**Results for crystals that contain magnesium: formation energy and band gap**

Calculations with LDA in SIESTA 5.4.2 provided the formation energy and band gap of 10 crystals that contain magnesium, which are listed in the table below. The column with the mean atomic mass is derived from the formula and not from any calculation.

\begin{tabular}{lrrrr}
\hline
crystal & structure & formation energy (eV/atom) & band gap (eV) & mean atomic mass (u) \\
\hline
Mg4GaCuO6 & P2/m & -2.523 & 0.4 & 27.21 \\
MgSiO3 & Pbcn & -3.171 & 4.8 & 20.08 \\
MgI2 & CdI2 type & -1.517 & 3.3 & 92.70 \\
MgSiSeC & R3m & 0.195 & 0.3 & 35.84 \\
CaMg2BiAs & P3m1 & -0.775 & 0.6 & 74.52 \\
Mg7HgTe2Se6 & Amm2 & -1.013 & 1.6 & 68.73 \\
MgGeSeC & R3m & 0.366 & 0.0 & 46.98 \\
MgScAg2 & Heusler & -0.345 & 0.0 & 71.25 \\
Cs2Mg5Sn3 & I4/mmm & -0.319 & 0.0 & 74.35 \\
Mg2ZnCdS4 & Pm & -1.129 & 2.4 & 44.33 \\
\hline
\end{tabular}

In general, a larger band gap goes with a lower formation energy, although the trend is not strict. One counterexample is MgSiSeC, whose band gap of 0.3 eV is larger than that of MgScAg2 (0.0 eV). Its formation energy of 0.195 eV/atom is nevertheless higher than the -0.345 eV/atom found for MgScAg2.

With LDA, calculated band gaps usually fall below measured values.